# On the band gap, mean nearest-neighbour distance, electron affinity and ionisation energy of sheets that contain selenium

Calculations with LDA in CP2K provide the band gap, mean nearest-neighbour distance, electron affinity and ionisation energy of the 7 sheets that contain selenium gathered in the table below.

```
crystal              form  band gap (eV)  mean nearest-neighbour distance (Å)  electron affinity (eV)  ionisation energy (eV)
Bi3SbTe3Se3  single layer           0.46                               2.8919                   4.976                   5.438
InBiSe3          2 layers           0.34                               2.7452                   5.353                   5.696
ZrTiSn2Se8   single layer           0.36                               2.5788                   5.573                   5.934
Sb4Se3S3         2 layers           0.81                               2.5777                   4.348                   5.161
Zr3Se2S4         2 layers           0.49                               2.5472                   5.571                   6.060
Ti2SeS3      single layer           0.23                               2.3824                   6.024                   6.251
AlGa2Se2S    single layer           2.21                               2.3632                   3.785                   5.995
```

Comparing the electron affinity with the band gap, one finds that a larger electron affinity goes with a smaller band gap in most of the table. The tendency does not hold everywhere. Compared with InBiSe3, ZrTiSn2Se8 has the larger electron affinity (5.573 eV against 5.353 eV) but a band gap that is larger, 0.36 eV against 0.34 eV.